**Volume per atom and density across crystals that contain vanadium**

For 7 crystals that contain vanadium I calculated the volume per atom and density with r2SCAN, using VASP 6.6.1, and collected the results below. Mean atomic mass is listed for reference. It follows from the formula.

```
crystal    structure  volume per atom (Å³)  density (g/cm³)  mean atomic mass (u)
HfTiV2Si4        R3m                15.009            6.093                 55.07
Nb2V2N5           Cm                10.310            6.402                 39.75
Ti3V5Cr16      P-43m                12.580            6.766                 51.26
V7WCN5          Amm2                 9.863            7.486                 44.46
Nb2VN3         P-62m                10.178            7.581                 46.46
VRh6Sb        P4/mmm                14.319           11.454                 98.77
Ta5V            P2/m                17.387           15.212                159.28
```

On the whole, volume per atom goes up with mean atomic mass: where the mean atomic mass is higher, the volume per atom tends to be larger too. V7WCN5 and Nb2V2N5 go against this. V7WCN5 has the higher mean atomic mass of the two (44.46 u against 39.75 u), yet its volume per atom is smaller: 9.863 Å³ against 10.310 Å³. Of all the crystals here, V7WCN5 has the smallest volume per atom, 9.863 Å³, and Ta5V the largest, 17.387 Å³.